**A comparison of density of states near the Fermi level, density, maximum atomic spin moment and formation energy across crystals of three elements**

For this report I calculated the density of states near the Fermi level, density, maximum atomic spin moment and formation energy of 8 crystals of three elements, using PBEsol in VASP, and the results are gathered in the table below.

```
crystal   structure  DOS within 0.2 eV of the Fermi level (states/eV per atom)  density (g/cm³)  max. spin moment of an atom (μB)  formation energy (eV/atom)
Gd2BiO2      I4/mmm                                                       0.14            9.117                               6.8                      -2.751
TaCrO4         Cmmm                                                       0.13            7.667                               2.7                      -2.516
VPtTe4        P-3m1                                                       0.62            8.420                               1.7                      -0.331
Fe2CoNi      I4/mmm                                                       1.16            8.838                               2.5                       0.006
Mn3Zn4Ni       Cmmm                                                       0.70            8.027                               3.0                       0.020
GaCo3Cu4       P3m1                                                       0.62            9.087                               1.6                       0.100
NbMnC2         Amm2                                                       0.53            7.804                               0.9                       0.354
Co2Ag3Ru       P2/m                                                       1.08           10.604                               1.6                       0.460
```

The maximum atomic spin moment is largest for Gd2BiO2, at 6.8 μB, and smallest for NbMnC2, at 0.9 μB. The data suggest that the maximum atomic spin moment tends to decrease as the formation energy increases, even if not every crystal follows this. Mn3Zn4Ni and VPtTe4 are a case where the tendency fails, since Mn3Zn4Ni has the higher formation energy (0.020 eV/atom compared with -0.331 eV/atom) but a maximum atomic spin moment that is larger (3.0 μB compared with 1.7 μB).